Calculated elastic constant C12, Poisson's ratio, elastic constant C44 and band gap of crystals that contain silicon

The table below holds the elastic constant C12, Poisson's ratio, elastic constant C44 and band gap for 12 crystals that contain silicon. All values are computed with LDA in CP2K.

```
crystal       structure  C12 (GPa)  Poisson's ratio  C44 (GPa)  band gap (eV)
SiC         zinc blende     137.72             0.16      259.6           1.36
SiC            wurtzite     108.72             0.16      161.2           2.19
Si3N4             Fd-3m     192.96             0.17      351.0           3.32
VSi2             P6_222      63.27             0.17      149.3           0.00
ZnGa2SiAs4        I-42m      53.84             0.25       60.2           0.81
Si3Sn2C            P3m1      53.23             0.26       44.9           0.00
SiGeS4            P-4m2      −2.65             0.27       14.1           1.08
SiS2             P3_221      33.81             0.30       29.3           2.05
MgSiP2            I-42d      53.30             0.30       53.7           1.29
Si3C               R-3m      97.86             0.33       23.4           0.00
SiGeO4            F-43m     119.18             0.36       66.8           4.79
Ag2HgSiTe4        I-42m      44.89             0.37       22.6           0.00
```

The elastic constant C44 and the Poisson's ratio tend to run against each other: where the elastic constant C44 is higher, the Poisson's ratio is mostly lower. Against this tendency, the Poisson's ratio of SiGeO4 (0.36) is higher than that of SiGeS4 (0.27), although SiGeO4 has a higher elastic constant C44 (66.8 GPa against 14.1 GPa).